We calculated the work function and density of states near the Fermi level of 12 films with (010) faces with rev-vdW-DF2, using CP2K, and list them in the table. All structures had been relaxed with PBE before the properties were calculated with a different method.

```
crystal,crystal structure,film,work function (eV),DOS within 0.2 eV of the Fermi level (states/eV per atom)
HfTiN2(010),Pmmn,6.6 Å,2.808,0.37
TiAl6Mo(010),C2/m,3.8 Å,4.482,1.11
WP2(010),Cmc2_1,16.8 Å,5.100,0.33
HfMo(010),Cmmm,12.3 Å,4.185,1.00
NbW2Mo(010),Imm2,6.8 Å,4.900,1.00
PdPtSi2(010),Pmc2_1,6.1 Å,5.187,0.49
Hf2Ti2CN(010),Cmmm,7.6 Å,3.543,1.01
Ta2NbV2C5(010),Immm,8.8 Å,4.203,0.47
ZrTa2C3(010),Pmmn,9.1 Å,3.810,0.22
Pt2SiGe(010),Pmc2_1,18.3 Å,4.662,0.41
TiW2(010),Cmmm,20.2 Å,4.686,1.02
TaNbAsP(010),Imm2,5.2 Å,4.663,0.97
```

Of the crystals in the table, TiAl6Mo(010) has the highest density of states near the Fermi level, at 1.11 states/eV per atom, while ZrTa2C3(010) has the lowest, at 0.22 states/eV per atom. For these crystals, there is no evident connection between the density of states near the Fermi level and the work function.